So we have 7 antimony-doped crystals. For each, the table shows the substitution energy and distance to the site's neighbours, calculated with MACE-MPA-0. The code was MACE.

\begin{tabular}{lrrrr}
\hline
crystal & crystal structure & defect & substitution energy (eV) & mean distance to neighbours (Å) \\
\hline
Si5Ge6Sn & C2 & Sb-doped, cell of 48 atoms & -0.072 & 2.6379 \\
Ti2SnC & P6\_3/mmc & Sb-doped, cell of 32 atoms & -0.059 & 3.0717 \\
Ge3Sn & P-3m1 & Sb-doped, cell of 32 atoms & 0.291 & 2.7570 \\
ZrHfAs2 & P-6m2 & Sb-doped, cell of 32 atoms & 0.862 & 2.9138 \\
MgZnCd2Te4 & Amm2 & Sb-doped, cell of 32 atoms & 1.223 & 2.7563 \\
Zn4CdTe4Se & Imm2 & Sb-doped, cell of 50 atoms & 2.043 & 2.9496 \\
VSe2 & – & Sb-doped, sheet, cell of 36 atoms & 2.770 & 2.6373 \\
\hline
\end{tabular}

Compare the substitution energy with the distance to the site's neighbours. There's no clear pattern in this table. The distance to the site's neighbours runs from 2.6373 Å for Sb-doped VSe2 up to 3.0717 Å for Sb-doped Ti2SnC. These are neutral defects. Any atom added or removed comes from or goes to the pure element.